### Maximum atomic spin moments of crystals that contain cobalt

For 18 crystals that contain cobalt, the maximum atomic spin moments were computed at the PBE level with Quantum ESPRESSO 7.5. The table gives the results. The mean atomic mass is not a result of the calculations. It follows directly from the formula.

```
crystal              mean atomic mass (u)  max. spin moment of an atom (μB)
Co8Ag3Ir3 (P3m1)                    97.98                               1.9
CoSn (NiAs type)                    88.82                               1.0
Co5CuAg6 (P3m1)                     83.79                               1.9
CoAg (P4/nmm)                       83.40                               1.8
Ta4Al7Co (Imm2)                     80.97                               0.6
Fe2Co2NiPt (P4/mmm)                 80.55                               2.8
CoNiPd (I4mm)                       74.68                               2.0
Al3CoPtRu (P4mm)                    72.67                               0.4
Co3Ni3RuGe (R3)                     65.82                               1.5
CoCu3 (Pmmm)                        62.39                               1.6
Al2CoNiRu2 (Cmmm)                   62.29                               0.9
MnCoGe (P6_3/mmc)                   62.17                               2.7
Co3Cu2 (Immm)                       60.78                               1.7
Mn3Co3As2P (P-6)                    58.05                               2.9
CoNiSi (P3m1)                       48.57                               0.1
VFeCoSi (F-43m)                     48.45                               1.1
Al4CoNi2Ru (R-3m)                   48.16                               0.7
AlCo (Pmm2)                         42.96                               1.4
```

No crystal in the table exceeds the maximum atomic spin moment of Mn3Co3As2P, and none falls below that of CoNiSi. In these data, the mean atomic mass does not follow the maximum atomic spin moment in any clear way. The 5 crystals that contain aluminium have a mean maximum atomic spin moment of 0.8 μB, the others one of 1.8 μB.